This entry collects the mean nearest-neighbour distance and formation energy of 9 crystals of two elements. All values come from PBEsol calculations run in GPAW.

```
crystal           mean nearest-neighbour distance (Å)  formation energy (eV/atom)
Ag2Sb (R-3m)                                   2.8631                      0.1233
TaCo2 (P6_3/mmc)                               2.4761                     −0.2582
RuMo (R-3m)                                    2.7248                      0.1336
PtAs2 (C2/c)                                   2.4225                     −0.3272
YNb (CsCl type)                                3.0748                      0.5905
WSe3 (P2_1/c)                                  2.3964                     −0.0772
Mg2Nb (Fddd)                                   2.7744                      0.4828
CoRu2 (P-62m)                                  2.5553                      0.0890
MoSn2 (P6_222)                                 2.8774                      0.0824
```

On the whole, the mean nearest-neighbour distance follows the formation energy. Where the formation energy is higher, the mean nearest-neighbour distance is usually larger too. Not every pair follows it, however. For RuMo the formation energy is 0.1336 eV/atom and for MoSn2 it is 0.0824 eV/atom, so RuMo has the higher formation energy, but its mean nearest-neighbour distance of 2.7248 Å is smaller than the 2.8774 Å found for MoSn2. The mean nearest-neighbour distance ranges from 2.3964 Å for WSe3 to 3.0748 Å for YNb.